Each row is one of 17 crystals that contain vanadium. The columns give the volume per atom and shear modulus. These were calculated in UPET with PET-OMat-S.

| crystal | volume per atom (Å³) | shear modulus (GPa) |
|---|---|---|
| MgVPI (P4/mmm) | 21.49 | 30 |
| V2CuAuSe4 (P-6m2) | 19.41 | 25 |
| Ta3V3Sb2 (Pmm2) | 17.09 | 70 |
| PrVSO2 (P4/mmm) | 15.31 | 55 |
| VPt2 (Immm) | 14.70 | 108 |
| VPdPt (Fddd) | 14.56 | 89 |
| V2Al (P4_2/mnm) | 14.03 | 65 |
| VNiSi (half-Heusler) | 13.64 | 72 |
| V2CrRh5 (Cm) | 13.58 | 102 |
| Ti2Ta4NbVB8 (C2/m) | 11.74 | 120 |
| Hf2VC3 (Immm) | 11.40 | 170 |
| NbV2IrO8 (C2/m) | 11.02 | 96 |
| TaVCN (P-6) | 10.76 | 131 |
| Li2VZnO4 (P-6m2) | 10.69 | 35 |
| Hf2VO6 (P-3m1) | 10.37 | 115 |
| MgVN2 (P6_3/mmc) | 9.23 | 139 |
| VCrN2 (Pmm2) | 8.29 | 246 |

The shear modulus ranges from 25 GPa for V2CuAuSe4 to 246 GPa for VCrN2. Crystals with a higher shear modulus mostly have a smaller volume per atom. The tendency does not hold for VPt2 and Li2VZnO4. The shear modulus of VPt2 is higher (108 GPa, against 35 GPa for Li2VZnO4). Its volume per atom is larger (14.70 Å³, against 10.69 Å³). The mean shear modulus is 172 GPa for the crystals that contain nitrogen. There are 3 of them. The mean for all other crystals is 82 GPa.

Whether all of these crystals can be made is not settled by these calculations. Some are only on paper.